Here are 9 films with (110) faces with their minimum direct gap, electron affinity and ionisation energy. None of these numbers were measured. They come from PBEsol+D3(BJ) calculations run in GPAW. The atom positions and cell shapes come from an earlier relaxation with PBEsol.

```
crystal         crystal structure                     film  minimum direct gap (eV)  electron affinity (eV)  ionisation energy (eV)
SiO2(110)                  C222_1                    4.4 Å                    5.519                   2.834                     8.4
Na2HF(110)                 P4/mmm                    9.4 Å                    3.794                   0.689                     4.4
Na4H3F(110)                P4/mmm                    9.5 Å                    3.472                   0.834                     4.3
AlN(110)              zinc blende                    9.3 Å                    2.920                   3.102                     5.7
AlAgS2(110)                 I-42d                    9.9 Å                    2.090                   4.062                     6.1
CaGeN2(110)                 I-42d                    5.7 Å                    1.852                   2.630                     4.4
InAs(110)             zinc blende                    6.5 Å                    0.954                   4.479                     4.9
MgSiAs2(110)                I-42d                    8.4 Å                    0.884                   4.315                     5.2
Al7Sb2As5(110)                  –  14 Å, Sb at the surface                    0.866                   4.540                     4.7
```

The electron affinity ranges from 0.689 eV for Na2HF(110) up to 4.540 eV for Al7Sb2As5(110). As a rule, the minimum direct gap goes down as the electron affinity goes up. It is a tendency, not a law. The tendency does not hold for SiO2(110) and Na4H3F(110). With 2.834 eV against 0.834 eV, SiO2(110) has the larger electron affinity, but with 5.519 eV against 3.472 eV, its minimum direct gap is larger. Group the crystals by whether they contain arsenic. The 3 that do have a mean electron affinity of 4.445 eV. The others have 2.358 eV.